## Computed defect formation energy, outward shift of the neighbours and maximum shift of a host atom of selected chromium vacancies

We calculated the defect formation energy, outward shift of the neighbours and maximum shift of a host atom of 9 chromium vacancies with r2SCAN, using VASP. The results are summarized in the table.

| crystal | crystal structure | defect | defect formation energy (eV) | mean outward shift of neighbours (Å) | max. shift of a host atom (Å) |
|---|---|---|---|---|---|
| CrGaO3 | R3c | Cr vacancy, cell of 39 atoms | 7.229 | 0.15 | 0.20 |
| ZnCr2Se4 | spinel | Cr vacancy, cell of 27 atoms | 4.252 | 0.04 | 0.10 |
| CrB | Cmcm | Cr vacancy, cell of 23 atoms | 2.222 | -0.04 | 0.05 |
| Cr2CdSe4 | spinel | Cr vacancy, cell of 27 atoms | 4.420 | 0.09 | 0.12 |
| CrGeTe3 | – | Cr vacancy, sheet, cell of 29 atoms | 3.008 | 0.19 | 0.20 |
| Ti3CrN4 | P4/mmm | Cr vacancy, cell of 31 atoms | 0.719 | 0.08 | 0.10 |
| ZrCr2 | cubic Laves | Cr vacancy, cell of 23 atoms | 3.371 | 0.01 | 0.08 |
| Cr4Se3S3 | R3 | Cr vacancy (site 3 of 4), cell of 29 atoms | 4.213 | -0.02 | 0.20 |
| Cr | bcc | Cr vacancy, cell of 31 atoms | 3.168 | -0.02 | 0.03 |

The outward shift of the neighbours ranges from -0.04 Å for the Cr vacancy in CrB to 0.19 Å for the Cr vacancy in CrGeTe3. On the whole, the maximum shift of a host atom and the outward shift of the neighbours rise together: a larger maximum shift of a host atom mostly goes with a larger outward shift of the neighbours. The trend does not hold for the Cr vacancy in Cr4Se3S3 and the Cr vacancy in Ti3CrN4. Although the Cr vacancy in Cr4Se3S3 has a larger maximum shift of a host atom (0.20 Å versus 0.10 Å), its outward shift of the neighbours is smaller, at -0.02 Å compared with 0.08 Å. Defect energies are given for neutral defects, with atoms exchanged with the pure elements.